The table gives distance to the site's neighbours and change in volume per atom for 17 point defects in crystals that contain sulfur, calculated with LDA in CP2K.

| crystal | crystal structure | defect | mean distance to neighbours (Å) | change in volume (%) |
|---|---|---|---|---|
| MoSeS | P-6m2 | Te-doped, cell of 24 atoms | 2.697 | 3.5 |
| Sn3Se4S2 | P-3m1 | I-doped, cell of 36 atoms | 3.026 | 2.0 |
| MoSnS4 | P-6m2 | Bi-doped, cell of 24 atoms | 2.652 | 1.6 |
| Mo6SnS8 | R-3 | 12.5% Se | 2.491 | 1.4 |
| Zr2SeS3 | P3m1 | As-doped, cell of 24 atoms | 2.612 | 1.3 |
| Mo3SeS5 | Cm | 20% Cl | 2.515 | 0.8 |
| Zn2SeS | I-42m | 25% P | 2.294 | 0.1 |
| ZnCu2GeS4 | Pmn2_1 | Ga-doped, cell of 32 atoms | 2.264 | 0.1 |
| MgSnTeS | R3m | As-doped, cell of 52 atoms | 2.732 | 0.0 |
| ZnHg3Se2S2 | Pmm2 | As-doped, cell of 32 atoms | 2.482 | -0.3 |
| TiS2 | CdI2 type | 16.7% Sc, +3% biaxial strain in the (0001) plane | 2.506 | -0.5 |
| CdHgTeS | R3m | P-doped, cell of 28 atoms | 2.460 | -0.6 |
| Mo2TeSeS2 | P3m1 | As-doped, cell of 24 atoms | 2.528 | -1.2 |
| ZrTiSe2S2 | P3m1 | 25% As, −3% biaxial strain in the (0001) plane | 2.752 | -1.2 |
| Pb4SeS3 | Cmmm | 12.5% Al, +1.5% biaxial strain in the (001) plane | 2.749 | -1.3 |
| Ga2TeS | P-6m2 | 25% Zn, +1.5% biaxial strain in the (0001) plane | 2.504 | -1.4 |
| Mo2Te3S | Cm | 16.7% P | 2.399 | -6.1 |

No clear link between change in volume per atom and distance to the site's neighbours appears here. Distance to the site's neighbours ranges from 2.264 Å for Ga-doped ZnCu2GeS4 to 3.026 Å for I-doped Sn3Se4S2.